The 7 point defects in crystals that contain silicon considered here were each calculated with LDA, using VASP, and their density of states near the Fermi level, distance to the site's neighbours and change in volume per atom are collected in the table.

| crystal | crystal structure | defect | DOS within 0.4 eV of the Fermi level (states/eV per atom) | mean distance to neighbours (Å) | change in volume (%) |
|---|---|---|---|---|---|
| PtSi | Pnma | 12.5% Zn | 0.29 | 2.6305 | 0.01 |
| Co3NiSi8 | Pmmm | Fe-doped, cell of 24 atoms | 0.31 | 2.2825 | 0.21 |
| Ta2Si | I4/mcm | Ge-doped, cell of 24 atoms | 0.59 | 2.6173 | 0.49 |
| SiC | I4/mmm | B-doped, +2% biaxial strain in the (001) plane, cell of 32 atoms | 0.17 | 2.0657 | 0.78 |
| TiSi | Cmmm | 12.5% Zr | 0.58 | 2.7813 | 3.18 |
| CoNiSi4 | R-3m | In-doped, cell of 24 atoms | 0.23 | 2.5964 | 3.30 |
| LaTi3Si4 | Pm | 25% Sb | 0.62 | 2.8600 | 6.90 |

On the whole, a larger distance to the site's neighbours is accompanied by a higher density of states near the Fermi level. PtSi with 12.5% Zn and Fe-doped Co3NiSi8 go against this tendency. PtSi with 12.5% Zn has the larger distance to the site's neighbours of the two (2.6305 Å against 2.2825 Å). Yet its density of states near the Fermi level is lower: 0.29 states/eV per atom against 0.31 states/eV per atom. The distance to the site's neighbours ranges from 2.0657 Å for B-doped SiC to 2.8600 Å for LaTi3Si4 with 25% Sb. Ge-doped Ta2Si and In-doped CoNiSi4 have nearly the same distance to the site's neighbours (2.6173 Å and 2.5964 Å), yet their density of states near the Fermi level values differ clearly, at 0.59 states/eV per atom against 0.23 states/eV per atom.